This table holds calculated lattice parameter a, density of states near the Fermi level and formation energy for 11 crystals of space group Pmm2 that contain nitrogen. I ran the calculations in the unnamed plane-wave code at the PBEsol level.

```
crystal     a (Å)  DOS within 0.2 eV of the Fermi level (states/eV per atom)  formation energy (eV/atom)
NbVCN      2.7487                                                      0.685                       -0.73
TiNbN2     2.7675                                                      0.599                       -1.44
TiNbCN     2.7736                                                      0.785                       -0.78
TiTaCN     2.7829                                                      0.796                       -0.79
TiTa2NbN4  2.9134                                                      0.446                       -1.40
Nb3VN4     2.9169                                                      0.259                       -1.27
Ta2NbRuN4  2.9341                                                      0.392                       -0.82
HfTi2VN4   2.9370                                                      0.534                       -1.62
HfTa2NbN4  2.9546                                                      0.403                       -1.37
GaInAsN    3.5366                                                      0.239                       -0.01
Ga4SbAs2N  3.8540                                                      0.078                       -0.15
```

In most pairs of crystals, the one with the larger lattice parameter a has the lower density of states near the Fermi level. One deviation concerns TiTaCN and NbVCN: with 2.7829 Å against 2.7487 Å, TiTaCN has the larger lattice parameter a, yet its density of states near the Fermi level, 0.796 states/eV per atom, is higher than the 0.685 states/eV per atom of NbVCN. For the crystals that contain carbon, 3 in all, the density of states near the Fermi level averages 0.755 states/eV per atom, while the others average 0.369 states/eV per atom.